For 9 crystals of space group P3m1, the table shows mean nearest-neighbour distances. These are results of PBE+D3(BJ) calculations run in VASP 6.6.1. Mean atomic mass is not a calculated result. It follows from the formula.

```
crystal     mean nearest-neighbour distance (Å)  mean atomic mass (u)
In3Ag7                                     2.91                   110
TiPtTe2Se2                                 2.61                   109
TaWTeS3                                    2.49                    98
Hf2TeSeS2                                  2.61                   105
Ga4Se3S                                    2.44                    68
Ti2MoSnS8                                  2.46                    47
Nb2Se3S                                    2.55                    76
Re2Te3Se                                   2.63                   139
Al8Se7S                                    2.44                    50
```

On the whole, the mean atomic mass is higher where the mean nearest-neighbour distance is larger. Ti2MoSnS8 goes against this. Its mean nearest-neighbour distance is larger than that of Ga4Se3S (2.46 Å against 2.44 Å), yet its mean atomic mass is lower (47 u against 68 u).